For this part of the report, 10 crystals that contain cobalt were calculated with PET-OMat-S in UPET 0.3.1, and their elastic constant C44 and volume per atom are given in the table.

```
crystal     structure  C44 (GPa)  volume per atom (Å³)
MnCo2RuPb2      P-3m1       35.6                  15.9
Co6Cu5Ru3        P3m1       65.3                  12.0
Co3RuSi8         R-3m       68.7                  13.4
Co6Ni5Rh         P3m1       73.1                  11.2
Al3CoIr4         P3m1       91.8                  13.9
Co4WMo          P-6m2       92.7                  12.0
Mn3Co3Pt2        P4mm      100.9                  13.2
CoMo2          I4/mcm      106.3                  14.0
Co3Cu2Pt2      I4/mmm      108.6                  12.6
Co7W            Fm-3m      156.0                  11.3
```

At the top end, the volume per atom of MnCo2RuPb2 was 15.9 Å³. At the bottom end was Co6Ni5Rh, with a volume per atom of 11.2 Å³. No clear relation between volume per atom and elastic constant C44 could be seen in this table. With a volume per atom of 11.2 Å³, Co6Ni5Rh was almost level with Co7W, which had 11.3 Å³. The elastic constant C44 of the two, however, was 73.1 GPa and 156.0 GPa, a clear difference.